Computed Poisson's ratio and longitudinal speed of sound for a set of crystals of four elements

Table 1 gives calculated values of Poisson's ratio and longitudinal speed of sound for 7 crystals of four elements. The calculations used MACE-MPA-0+D3(BJ) and were run in MACE.

| crystal | structure | Poisson's ratio | longitudinal speed of sound (km/s) |
|---|---|---|---|
| Na2InAgO2 | I4mm | 0.405 | 3.25 |
| La4Pt4Bi3Sb | P-43m | 0.341 | 3.58 |
| SrAgPO4 | Cmcm | 0.380 | 4.87 |
| GaInCu2O4 | P2/m | 0.349 | 5.61 |
| La2ZnSiO6 | P4/mmm | 0.284 | 6.71 |
| Sr2ScNbO6 | Fm-3m | 0.252 | 7.35 |
| HfTiAl4O10 | Amm2 | 0.284 | 7.93 |

Na2InAgO2 shows the highest Poisson's ratio in the table, with 0.405. Sr2ScNbO6 lies at the other end, with 0.252. In most cases, a higher Poisson's ratio goes with a lower longitudinal speed of sound. SrAgPO4 runs against this tendency when compared with La4Pt4Bi3Sb. Its Poisson's ratio is higher, with 0.380 as opposed to 0.341. Its longitudinal speed of sound, however, is higher, with 4.87 km/s as opposed to 3.58 km/s.